### Crystals that contain copper: calculated volume per atom and minimum optical phonon frequency

The values in the table below are the volume per atom and minimum optical phonon frequency of 14 crystals that contain copper, calculated with PBE using the unnamed code.

\begin{tabular}{lrr}
\hline
crystal & volume per atom (Å³) & min. optical phonon at Γ (cm⁻¹) \\
\hline
AlCuO2 (P4mm) & 11.056 & -311.74 \\
AlCuO2 (P3m1) & 11.456 & 47.60 \\
NiCu6Pt (Fm-3m) & 12.370 & 88.66 \\
Cu2SiO3 (Cmc2\_1) & 12.607 & 65.23 \\
AlCu (P4/mmm) & 13.464 & 223.77 \\
Cd2CuSnO4 (P4mm) & 14.864 & -54.32 \\
Al3Cu2 (P-3m1) & 14.971 & 116.86 \\
Ti3Ta3Cu2Ru4 (P-3m1) & 15.196 & 49.61 \\
CuBiF4 (Cmmm) & 16.170 & -70.78 \\
InCuO (Pma2) & 18.129 & -30.11 \\
GaCuSeS (Cc) & 20.828 & 70.37 \\
Cu3IBr2 (P-3m1) & 21.091 & -60.73 \\
Zr5CuPb3 (P6\_3/mcm) & 22.110 & 39.30 \\
CsCuAuCl3 (Ama2) & 31.972 & 18.67 \\
\hline
\end{tabular}

- In this set of crystals, knowing the volume per atom tells you little about the minimum optical phonon frequency.
- Of all the crystals in the table, AlCu has the highest minimum optical phonon frequency, at 223.77 cm⁻¹, while AlCuO2 (P4mm) has the lowest, at −311.74 cm⁻¹.
- The 5 crystals that contain oxygen have a mean minimum optical phonon frequency of −56.67 cm⁻¹, while the others average 52.86 cm⁻¹.

Negative values in the phonon table are imaginary frequencies rather than real ones. Wherever they turn up, the structure cannot be stable in this form.